## Computed outward shift of the neighbours and defect formation energy for point defects in crystals that contain cobalt

Using MACE-MPA-0 in MACE 0.3.16, we computed the outward shift of the neighbours and defect formation energy of 17 point defects in crystals that contain cobalt. The table summarizes what came out.

```
crystal,crystal structure,defect,mean outward shift of neighbours (Å),defect formation energy (eV)
NbCo3,Cu3Au type,"Co-on-Nb antisite, cell of 32 atoms",-0.1,0.77
Fe2Co2NiPt,P4mm,"Co vacancy (13-fold site), cell of 23 atoms",0.0,1.17
CoPt,P4/mmm,"Pt-on-Co antisite, cell of 32 atoms",0.0,0.38
CoSi2,fluorite,"Co vacancy, cell of 23 atoms",0.0,2.84
Al6CoNi2Ru3,P-3m1,"Al vacancy (next to 6 Al, 3 Co, 1 Ni and 4 Ru), cell of 35 atoms",0.0,3.37
NbAlCo2,P4/mmm,"Co-on-Nb antisite, cell of 32 atoms",-0.1,0.61
CoPd,R-3m,"Pd vacancy, cell of 31 atoms",-0.1,1.77
CoNiSi4,R-3m,"Ni vacancy, cell of 23 atoms",-0.1,2.66
Al6Co3NiRu2,Pmmm,"Ni-on-Al antisite (next to 6 Al, 4 Co, 2 Ni and 2 Ru), cell of 24 atoms",0.0,1.76
HfCo4Mo,F-43m,"Co-on-Mo antisite, cell of 24 atoms",0.0,-0.08
CoNi2RuSi8,P4/mmm,"Ni vacancy, cell of 23 atoms",-0.1,2.23
ZrCo2Si2,I4/mmm,"Co-on-Si antisite, cell of 25 atoms",0.0,2.05
Ti4Co7Ge6,Im-3m,"Ge-on-Co antisite (6-fold site), cell of 34 atoms",0.1,3.68
Fe4CoNi3,Cmmm,"Ni-on-Fe antisite, cell of 32 atoms",0.0,-0.15
Co2PdPtSi4,Pm,"Si-on-Pd antisite, cell of 32 atoms",0.0,1.89
CoNiB2,Amm2,"B vacancy (site 1 of 2), cell of 23 atoms",-0.1,0.49
Al2CoRu,P4/mmm,"Ru-on-Co antisite, cell of 32 atoms",0.0,-0.11
```

Of the crystals listed, the Ge-on-Co antisite in Ti4Co7Ge6 has the highest defect formation energy (3.68 eV) and the Ni-on-Fe antisite in Fe4CoNi3 has the lowest defect formation energy (-0.15 eV). There is no clear connection here between defect formation energy and outward shift of the neighbours.

With almost equal defect formation energy, 1.77 eV for the Pd vacancy in CoPd and 1.76 eV for the Ni-on-Al antisite in Al6Co3NiRu2, the two crystals still differ clearly in outward shift of the neighbours, at -0.1 Å and 0.0 Å. The 5 crystals that contain silicon have a mean defect formation energy of 2.33 eV. The others average 1.14 eV.